The table covers 7 crystals with the zinc-blende structure. Its columns give the volume per atom and density, computed with BEEF-vdW in VASP. One column is different: the mean atomic mass is taken from the formula, not from the calculations.

| crystal | volume per atom (Å³) | mean atomic mass (u) | density (g/cm³) |
|---|---|---|---|
| HgTe | 38.35 | 164 | 7.1 |
| GaP | 21.02 | 50 | 4.0 |
| GaF | 24.14 | 44 | 3.1 |
| BeTe | 22.99 | 68 | 4.9 |
| HgSe | 31.92 | 140 | 7.3 |
| GaAs | 24.14 | 72 | 5.0 |
| HgS | 27.84 | 116 | 6.9 |

Crystals with a higher mean atomic mass tend to have a larger volume per atom as well. The rule is not strict. BeTe is an exception. Its mean atomic mass is higher than that of GaF (68 u against 44 u). Yet its volume per atom is smaller: 22.99 Å³ against 24.14 Å³.